Table of band gap, electron affinity, ionisation energy and mean nearest-neighbour distance for films with (11-20) faces that contain carbon

The following values of band gap, electron affinity, ionisation energy and mean nearest-neighbour distance for 10 films with (11-20) faces that contain carbon are calculated, not measured. The calculations used PBE as implemented in Quantum ESPRESSO.

```
crystal         crystal structure    film  band gap (eV)  electron affinity (eV)  ionisation energy (eV)  mean nearest-neighbour distance (Å)
Cs2PdC2(11-20)              P-3m1  11.5 Å           1.05                    1.16                    2.21                                2.164
LiBC(11-20)              P6_3/mmc   6.9 Å           1.08                    3.39                    4.47                                1.732
TiSiC2(11-20)              P6_3mc   8.0 Å           0.91                    3.40                    4.31                                1.888
GePb2C(11-20)                 R3m   4.1 Å           0.47                    3.93                    4.40                                2.365
CaCN2(11-20)                 R-3m   7.4 Å           2.98                    1.69                    4.67                                1.520
HfSiC2(11-20)                P3m1   6.7 Å           1.01                    2.80                    3.81                                1.939
Sc2SeC(11-20)                P3m1   3.8 Å           1.00                    3.73                    4.72                                2.358
Sc2CS(11-20)                 P3m1   5.7 Å           1.01                    2.51                    3.52                                2.161
Y3C2I(11-20)                P-3m1   7.5 Å           0.50                    2.38                    2.89                                2.458
Si3C(11-20)                   R3m   3.4 Å           0.80                    4.22                    5.02                                1.915
```

Of the crystals listed, CaCN2(11-20) has the largest band gap (2.98 eV) and GePb2C(11-20) the smallest (0.47 eV). As a rule, though not always, a larger mean nearest-neighbour distance comes with a smaller band gap. The tendency does not hold for Cs2PdC2(11-20) and TiSiC2(11-20). Although Cs2PdC2(11-20) has a larger mean nearest-neighbour distance (2.164 Å, against 1.888 Å for TiSiC2(11-20)), its band gap of 1.05 eV is larger than the 0.91 eV of TiSiC2(11-20). Likewise, Sc2SeC(11-20) has a larger mean nearest-neighbour distance than Si3C(11-20) (2.358 Å and 1.915 Å respectively), although its band gap, 1.00 eV, is larger than the 0.80 eV found for Si3C(11-20).